**Formation energy and volume per atom across a set of crystals that contain indium**

For this exercise we calculated the formation energy and volume per atom of 10 crystals that contain indium with LDA, using ABINIT, and collected the results in the table.

| crystal | structure | formation energy (eV/atom) | volume per atom (Å³) |
|---|---|---|---|
| InIrP | half-Heusler | −0.01 | 17.9 |
| Ga2InAs2N | P3m1 | −0.05 | 19.7 |
| AlInCu2Te4 | I-4 | −0.25 | 27.3 |
| AlInAs2 | R3m | −0.32 | 24.7 |
| InAlN2 | P-6m2 | −0.62 | 12.2 |
| ScAlIn2N4 | R-3m | −0.91 | 10.9 |
| InAlN2 | P-4m2 | −0.93 | 12.4 |
| AlIn3O6 | R3 | −2.24 | 11.2 |
| AlInO3 | R3c | −2.63 | 9.8 |
| ScInO3 | R3c | −2.87 | 11.8 |

Crystals with a larger volume per atom mostly have a higher formation energy as well, although this is a tendency rather than a strict rule. The tendency does not hold for AlInCu2Te4 and InIrP. The volume per atom of AlInCu2Te4 is larger, 27.3 Å³ against 17.9 Å³, but its formation energy, −0.25 eV/atom, is lower than that of InIrP, −0.01 eV/atom. The volume per atom ranges from 9.8 Å³ for AlInO3 to 27.3 Å³ for AlInCu2Te4. Averaged over the 3 crystals that contain oxygen, the volume per atom is 10.9 Å³. For the remaining crystals the average is 17.9 Å³.

Calculations of this kind do not tell us whether all of these crystals can be made, and some of them exist only on paper.